Here we look at 12 crystals that contain vanadium. For each one, SevenNet-l3i5 calculations in SevenNet 0.13.0 gave the formation energy, shear modulus and transverse speed of sound shown in the table.

```json
[
  {"crystal": "HfTiVN3 (P-3m1)", "formation energy (eV/atom)": -1.5021, "shear modulus (GPa)": 99.84, "transverse speed of sound (km/s)": 3.360},
  {"crystal": "HfVN2 (P-6m2)", "formation energy (eV/atom)": -1.3139, "shear modulus (GPa)": 119.33, "transverse speed of sound (km/s)": 3.390},
  {"crystal": "ZrVN2 (P-3m1)", "formation energy (eV/atom)": -1.1068, "shear modulus (GPa)": 100.27, "transverse speed of sound (km/s)": 3.919},
  {"crystal": "Ti2TaVC4 (C2/m)", "formation energy (eV/atom)": -0.7464, "shear modulus (GPa)": 169.15, "transverse speed of sound (km/s)": 4.712},
  {"crystal": "Ta3V3C2N (P3)", "formation energy (eV/atom)": -0.6181, "shear modulus (GPa)": 83.16, "transverse speed of sound (km/s)": 2.758},
  {"crystal": "VCo2PdSi2 (P2_1/m)", "formation energy (eV/atom)": -0.5660, "shear modulus (GPa)": 59.50, "transverse speed of sound (km/s)": 2.838},
  {"crystal": "V2W3C2N3 (Pm)", "formation energy (eV/atom)": -0.5190, "shear modulus (GPa)": 155.26, "transverse speed of sound (km/s)": 3.585},
  {"crystal": "VSn3Se2S6 (C2)", "formation energy (eV/atom)": -0.4431, "shear modulus (GPa)": 16.67, "transverse speed of sound (km/s)": 1.967},
  {"crystal": "BaVBi2 (I4/mmm)", "formation energy (eV/atom)": -0.3533, "shear modulus (GPa)": 13.74, "transverse speed of sound (km/s)": 1.347},
  {"crystal": "ScVNi2 (P4/mmm)", "formation energy (eV/atom)": -0.3030, "shear modulus (GPa)": 39.90, "transverse speed of sound (km/s)": 2.522},
  {"crystal": "VNiSb (half-Heusler)", "formation energy (eV/atom)": -0.1193, "shear modulus (GPa)": 42.37, "transverse speed of sound (km/s)": 2.381},
  {"crystal": "V3Mn3Sn2 (Amm2)", "formation energy (eV/atom)": -0.0488, "shear modulus (GPa)": 42.56, "transverse speed of sound (km/s)": 2.319}
]
```

Start with the extremes: the transverse speed of sound is highest for Ti2TaVC4, at 4.712 km/s, and lowest for BaVBi2, at 1.347 km/s. There is a clear tendency in the table. Crystals whose shear modulus is higher usually have a transverse speed of sound that is higher. Not every pair follows this. For V3Mn3Sn2 and ScVNi2 the shear modulus is 42.56 GPa and 39.90 GPa, and the transverse speed of sound is 2.319 km/s and 2.522 km/s, so V3Mn3Sn2 has the higher shear modulus but the lower transverse speed of sound. Mean transverse speed of sound: 3.685 km/s for the 3 crystals that contain carbon, 2.671 km/s for all others.